# Calculated volume per atom, Fermi velocity and density of states near the Fermi level for crystals of two elements

For 6 crystals of two elements, the volume per atom, Fermi velocity and density of states near the Fermi level were computed at the PBEsol level in VASP and are listed here.

| crystal | structure | volume per atom (Å³) | mean Fermi velocity (×10⁵ m/s) | DOS within 0.2 eV of the Fermi level (states/eV per atom) |
|---|---|---|---|---|
| CuPd3 | Cmmm | 13.8 | 3.360 | 1.107 |
| Re3Mo | P-6m2 | 14.8 | 4.072 | 1.010 |
| VCo3 | Cu3Au type | 10.4 | 2.780 | 0.867 |
| NiSb | zinc blende | 22.2 | 7.017 | 0.805 |
| MnRu | CsCl type | 12.8 | 5.005 | 0.639 |
| ZnCd | WC type | 17.7 | 12.695 | 0.271 |

In most cases, the crystals with the higher Fermi velocity also showed the larger volume per atom. An exception to this was found in MnRu compared with CuPd3: 5.005 ×10⁵ m/s against 3.360 ×10⁵ m/s for the Fermi velocity, which is higher for MnRu, but 12.8 Å³ against 13.8 Å³ for the volume per atom, which is smaller for MnRu. The Fermi velocity was highest for ZnCd (12.695 ×10⁵ m/s) and lowest for VCo3 (2.780 ×10⁵ m/s).